Computed volume per atom and density in crystals of three elements

This table holds the volume per atom and density of 9 crystals of three elements. All values were computed in CP2K 2026.2 at the LDA level.

```
crystal,structure,volume per atom (Å³),density (g/cm³)
GaAlP2,Cm,19.9,3.32
Ge2SnSe3,Cm,23.1,6.01
MgVSe2,C2/m,18.6,5.21
FeTeSe,Pmn2_1,18.1,8.04
Mg8SiPb3,Pm-3m,24.7,4.73
YAl3N4,P3m1,11.8,3.98
Zn5CdP4,P-42m,18.2,5.13
Ga3PN2,Imm2,13.7,5.43
Ti3NO3,R-3m,10.4,4.70
```

Knowing the volume per atom of a crystal in this set says little about its density. To get the density, divide the mean atomic mass (in u) by the volume per atom (in Å³) and multiply by 1.6605. The result is in g/cm³. Averaged over the 3 crystals that contain nitrogen, the volume per atom is 12.0 Å³. Over the rest it is 20.4 Å³.